## Crystals of space group Pmm2 compared by net spin moments per atom

For 9 crystals of space group Pmm2, the net spin moments per atom were calculated with LDA using FLEUR MaX-R8.1, and the results are collected below. Each crystal structure had first been relaxed with PBE, and these calculations build on that. Unlike the other columns, the mean atomic mass is not computed but simply read off from the formula. Keep in mind that these calculations say nothing about whether each crystal can be made. Some are known only from calculations.

```
crystal      net moment per atom (μB)  mean atomic mass (u)
Mn4TeSe3                        0.000                  73.0
Co2Ni2PdPt3                     0.823                 115.9
FeNi2Rh                         1.132                  69.0
FeNi2Pt                         1.160                  92.1
Fe2CoNi2Pt3                     1.275                 109.2
MnFeCo2Ni4                      1.298                  57.9
FeCoNi2                         1.349                  58.0
Co5Rh                           1.418                  66.3
FeCo3                           1.675                  58.2
```

FeCo3 has the largest net spin moment per atom in the table, at 1.675 μB, and Mn4TeSe3 the smallest, at 0.000 μB. A higher mean atomic mass tends to come with a smaller net spin moment per atom in this table. It does not hold for Fe2CoNi2Pt3 and Mn4TeSe3. Here the crystal with the higher mean atomic mass, Fe2CoNi2Pt3 (109.2 u against 73.0 u), is also the one whose net spin moment per atom is larger (1.275 μB against 0.000 μB). Splitting the table helps here: 6 crystals contain iron, with a mean net spin moment per atom of 1.315 μB, against 0.747 μB for the others.